Table of bulk modulus, minimum optical phonon frequency, Young's modulus and formation energy: crystals that contain titanium

I ran PET-OMat-S calculations in UPET for 17 crystals that contain titanium and collected their bulk modulus, minimum optical phonon frequency, Young's modulus and formation energy in the table below.

```
crystal      structure  bulk modulus (GPa)  min. optical phonon at Γ (cm⁻¹)  Young's modulus (GPa)  formation energy (eV/atom)
Ti2PtIrSi4          Pm               160.1                               59                   84.0                      -0.511
TiNbCo6         P4/mmm               199.2                              157                  263.0                      -0.209
TiNiPt            Imm2               188.4                              136                  165.3                      -0.689
ZrTi2CrN4         P2/m               250.4                               70                  341.6                      -1.394
YTiSn           P4/nmm                72.1                               78                   89.1                      -0.548
Ti4TaNb2Al9       Pmmm               120.2                               79                  135.1                      -0.341
TiTaSiGe        Pmn2_1               139.7                               76                  138.1                      -0.330
Ti3CN2            C2/m               254.7                              173                  433.3                      -1.507
TiTaC              R3m               172.8                              202                  133.8                      -0.609
TiAl2Ag        Heusler                98.0                              147                   81.2                      -0.087
TiTaAl2           Pmmm               129.5                               91                  162.9                      -0.324
TiNbCu          P4/nmm               135.3                               89                   97.3                      -0.078
ZrHf2TiN4           Cm               244.8                              121                  346.1                      -1.792
TiNb2CoCu6        P4mm               151.4                               65                   91.8                       0.024
TiTaNb2N4       P4/mmm               291.7                             -194                  263.1                      -1.119
MgTiPt2         P4/mmm               128.9                               75                  131.8                      -0.889
TiNbCoRu          P4mm               186.0                              140                  193.0                      -0.340
```

As a rule in this table, a higher bulk modulus goes together with a higher Young's modulus. Ti2PtIrSi4 and Ti4TaNb2Al9 go against this. Ti2PtIrSi4 has the higher bulk modulus of the two, 160.1 GPa compared with 120.2 GPa, but its Young's modulus, 84.0 GPa, is lower than the 135.1 GPa of Ti4TaNb2Al9.

In the table of phonon frequencies, a negative value stands for an imaginary frequency, and that tells me the structure is not stable in this form.